**Distance to the site's neighbours and substitution energy of point defects in crystals that contain sulfur**

Using PBEsol in the unnamed code, the distance to the site's neighbours and substitution energy were calculated for 18 point defects in crystals that contain sulfur, and the results are tabulated below.

```
crystal     crystal structure                      defect  mean distance to neighbours (Å)  substitution energy (eV)
Na2SO4                   Fddd   F-doped, cell of 28 atoms                             2.17                     1.039
MgZn5Te3S3                 Pm  Ga-doped, cell of 24 atoms                             2.58                     1.156
SnS2                    Fd-3m   C-doped, cell of 24 atoms                             2.21                     5.238
Ga2S3                    P6_1  Se-doped, cell of 30 atoms                             2.43                     0.275
MgCu2SiS4              Pmn2_1  Ge-doped, cell of 32 atoms                             2.24                     0.932
Zn2CdHgS4                P3m1  Mn-doped, cell of 32 atoms                             2.39                     0.666
BeCd3S4                 P-43m   P-doped, cell of 32 atoms                             2.15                     2.457
MnHg2S3                 I-4m2  Bi-doped, cell of 24 atoms                             2.71                     0.804
ZnS                    P6_3mc  Si-doped, cell of 48 atoms                             2.39                     4.338
TiS2                 I4_1/amd  Sc-doped, cell of 24 atoms                             2.53                    -0.191
Cd5TeSeS3                 R3m   I-doped, cell of 40 atoms                             2.97                     0.155
ScIn3S6                    R3  Sb-doped, cell of 30 atoms                             2.88                     2.513
In2S3                    R-3c  Ag-doped, cell of 40 atoms                             2.57                     2.680
Pb2SeS                 P4/mmm  Ag-doped, cell of 32 atoms                             2.91                     1.465
HgS               zinc blende  Ag-doped, cell of 54 atoms                             2.47                     0.737
ZnCu2SiS4              Pmn2_1  Ge-doped, cell of 32 atoms                             2.25                     0.889
AlAgS2                   P3m1  Sc-doped, cell of 36 atoms                             2.55                    -1.868
CuInS2                  P-4m2  Ni-doped, cell of 32 atoms                             2.21                     0.593
```

Of all the entries, C-doped SnS2 has the highest substitution energy, at 5.238 eV. The lowest substitution energy, -1.868 eV, is found for Sc-doped AlAgS2. No clear link between the distance to the site's neighbours and the substitution energy appears in these data. The distance to the site's neighbours is almost equal for Ag-doped In2S3 and Sc-doped AlAgS2, at 2.57 Å and 2.55 Å, yet their substitution energy differs clearly, 2.680 eV against -1.868 eV.